Calculations with PET-OMat-S in UPET were carried out for 10 crystals of space group P4/mmm, and the resulting Poisson's ratio and elastic constant C44 are tabulated below.

```
crystal   Poisson's ratio  C44 (GPa)
TiNbC2              0.234     146.89
FeNi                0.287     121.64
FeCoPd2             0.283     102.89
CoCuW2              0.341     144.71
NiMo                0.327     147.74
Al3Ni2Ru            0.271     106.04
In2Ni               0.319      20.70
CsMg4P3             0.242       8.48
K2NbVO6             0.222      98.65
HfVSiC              0.293      43.63
```

For the crystals listed here, the elastic constant C44 cannot be predicted from the Poisson's ratio in any clear way. The elastic constant C44 ranges from 8.48 GPa for CsMg4P3 to 147.74 GPa for NiMo.